This update covers 16 crystals of space group I4/mmm, with the bulk modulus and minimum optical phonon frequency of each calculated with MACE-MPA-0 in MACE 0.3.16.

```
crystal      bulk modulus (GPa)  min. optical phonon at Γ (cm⁻¹)
Hf2TaC3                   319.1                              129
Zr5C2N3                   256.4                              111
TaNb2W2                   251.6                               86
Fe2Co6NiSi3               233.1                               99
FeNi2Pd                   184.8                              160
Co3Pd2                    173.1                               91
V8Au                      168.4                               93
Nb8Sn                     167.5                               81
Hf2MoSi6                  153.0                               76
NbAl5Ir2                  151.2                               93
ZrMn4Al8                  103.5                               88
TiMn4Al8                   98.6                               52
BaPd2P2                    97.7                               28
MgAu2                      94.1                               76
SrGe4                      49.8                               53
Cs5Sr2As3                  17.4                               30
```

The bulk modulus is highest for Hf2TaC3 and lowest for Cs5Sr2As3, with values of 319.1 GPa and 17.4 GPa. As a rough rule here, the higher the minimum optical phonon frequency, the higher the bulk modulus. The trend does not hold for V8Au compared with TaNb2W2. With 93 cm⁻¹ against 86 cm⁻¹, V8Au has the higher minimum optical phonon frequency, but its bulk modulus of 168.4 GPa is lower than that of TaNb2W2, which is 251.6 GPa.